The table below lists maximum zone-centre phonon frequency without LO shift, density and minimum direct gap for 12 crystals that contain silicon. All values were calculated with LDA in CP2K 2026.2.

| crystal | structure | max. phonon at Γ, no LO shift (cm⁻¹) | density (g/cm³) | minimum direct gap (eV) |
|---|---|---|---|---|
| SiO2 | P6_222 | 1189.9 | 2.5 | 7.13 |
| Si3N4 | P6_3/m | 1056.1 | 3.3 | 4.36 |
| SiSnS4 | P-4m2 | 592.5 | 3.5 | 1.31 |
| SiSn | zinc blende | 357.8 | 4.7 | 1.15 |
| TiSiC2 | P6_3mc | 814.3 | 3.7 | 1.12 |
| SiSeS | P2/m | 531.6 | 4.0 | 0.71 |
| Si2Sn | Imm2 | 474.8 | 4.1 | 0.68 |
| SiGe7 | Pmm2 | 397.1 | 5.2 | 0.62 |
| SiGe | P2_1/m | 495.7 | 4.1 | 0.60 |
| Si3Ge | P2/m | 505.9 | 3.2 | 0.56 |
| Si7Sn | Amm2 | 497.9 | 3.1 | 0.34 |
| SiSn | wurtzite | 356.2 | 4.7 | 0.31 |

Maximum zone-centre phonon frequency without LO shift and density mostly move in opposite directions. Where the maximum zone-centre phonon frequency without LO shift is higher, the density is usually lower. TiSiC2 and Si7Sn go against this. TiSiC2 has the higher maximum zone-centre phonon frequency without LO shift, 814.3 cm⁻¹ against 497.9 cm⁻¹. Yet its density is higher, 3.7 g/cm³ against 3.1 g/cm³.

The maximum zone-centre phonon frequency without LO shift of SiO2 is the highest here, 1189.9 cm⁻¹. The maximum zone-centre phonon frequency without LO shift of SiSn (wurtzite) is the lowest, 356.2 cm⁻¹. The mean maximum zone-centre phonon frequency without LO shift is 455.8 cm⁻¹ for the 5 crystals that contain tin. It is 712.9 cm⁻¹ for all others.